Below are the distance to the site's neighbours and maximum gap near the Fermi level of 7 point defects in crystals that contain carbon. All values come from PBEsol calculations run in ABINIT.

```
crystal,crystal structure,defect,mean distance to neighbours (Å),max. gap near the Fermi level (eV)
SiSn3C4,P-43m,"P-doped, cell of 32 atoms",2.41,1.18
TiSiC2,P3m1,"Al-doped, cell of 36 atoms",2.00,1.15
B4C,R-3m,8.33% Si,1.96,1.36
TiSi5C6,P3m1,20% P,1.86,0.47
SiC,zinc blende,"P-doped, cell of 32 atoms",1.82,1.25
SiC7,P-42m,"As-doped, −1% biaxial strain in the (001) plane, cell of 32 atoms",1.80,2.37
C,diamond,"Si-doped, cell of 32 atoms",1.75,3.60
```

The distance to the site's neighbours is largest for P-doped SiSn3C4 (2.41 Å) and smallest for Si-doped C (1.75 Å). Broadly speaking, the crystals whose maximum gap near the Fermi level is larger are the ones whose distance to the site's neighbours is smaller. One exception is P-doped SiSn3C4 compared with TiSi5C6 with 20% P: P-doped SiSn3C4 has the larger maximum gap near the Fermi level of the two (1.18 eV against 0.47 eV), yet its distance to the site's neighbours is larger (2.41 Å against 1.86 Å).